Calculated minimum direct gaps of crystals of four elements

In the table, 8 crystals of four elements are listed together with their minimum direct gaps, obtained from BLYP calculations performed in SIESTA. Prior to these calculations, the structures had been relaxed using LDA. The column of mean atomic mass is given for reference and follows from the formula alone.

```
crystal     structure  minimum direct gap (eV)  mean atomic mass (u)
Ba2TiSnO6      P4/mmm                    3.024                 53.72
TiSnPb2O6      P4/mmm                    2.471                 67.70
GaInAg2Te4        I-4                    0.375                113.84
Sr2TiSnO6      P4/mmm                    3.200                 43.78
TaAlGe2O6       Fm-3m                    2.136                 44.92
Sr2CdWO6         I4/m                    3.062                 56.75
Sr2MgWO6         I4/m                    3.107                 47.94
AlGaAg2Te4        I-4                    0.896                102.86
```

The smallest minimum direct gap was calculated for GaInAg2Te4, 0.375 eV, whereas Sr2TiSnO6 reaches the largest minimum direct gap in the set, 3.200 eV. In general, the minimum direct gap is smaller where the mean atomic mass is higher. This does not hold for Sr2CdWO6 compared with TaAlGe2O6. With a higher mean atomic mass, 56.75 u versus 44.92 u, Sr2CdWO6 nonetheless has a larger minimum direct gap, 3.062 eV versus 2.136 eV.